**Crystals of three elements: effective electron mass and mean nearest-neighbour distance**

For 11 crystals of three elements, the effective electron mass and mean nearest-neighbour distance given below were calculated with SCAN+rVV10 using VASP 6.6.1.

| crystal | electron mass (mₑ) | mean nearest-neighbour distance (Å) |
|---|---|---|
| Al2CO (I-42d) | 0.371 | 1.9184 |
| YGaO3 (R-3c) | 0.524 | 2.0111 |
| YAuO2 (R-3m) | 0.369 | 2.0670 |
| YAgO2 (R-3m) | 0.623 | 2.0986 |
| TaAgO3 (cubic perovskite) | 0.349 | 2.1364 |
| KTaO3 (cubic perovskite) | 0.406 | 2.1541 |
| HfCdN2 (P3m1) | 0.226 | 2.1667 |
| SrHfO3 (I4/mcm) | 0.604 | 2.1692 |
| PdSnS (Pca2_1) | 0.682 | 2.4962 |
| TaIrGe (half-Heusler) | 0.270 | 2.5648 |
| HgPtS2 (P3m1) | 0.333 | 2.6166 |

PdSnS has the largest effective electron mass in the table, at 0.682 mₑ, and HfCdN2 the smallest, at 0.226 mₑ. The mean nearest-neighbour distance of these crystals shows no clear dependence on their effective electron mass.